Computed density and mean nearest-neighbour distance in elemental crystals

We calculated the density and mean nearest-neighbour distance of 9 elemental crystals with r2SCAN+SOC in the unnamed plane-wave code and give the results in the table.

```
crystal  structure  density (g/cm³)  mean nearest-neighbour distance (Å)
Rb             bcc            1.501                                4.971
La             hcp            6.075                                3.718
In          I4/mmm            7.239                                3.304
Cd             hcp            8.498                                2.958
Au             fcc           18.832                                2.907
Sn         diamond            5.573                                2.843
Ge         diamond            5.285                                2.457
V            Pm-3n            6.264                                2.452
C          diamond            3.536                                1.542
```

The density is highest for Au (18.832 g/cm³) and lowest for Rb (1.501 g/cm³). The densities do not follow the mean nearest-neighbour distances in any clear way in these data. With a mean nearest-neighbour distance of 2.958 Å for Cd and 2.907 Å for Au, the two are close in mean nearest-neighbour distance. Their densities, 8.498 g/cm³ and 18.832 g/cm³, are not.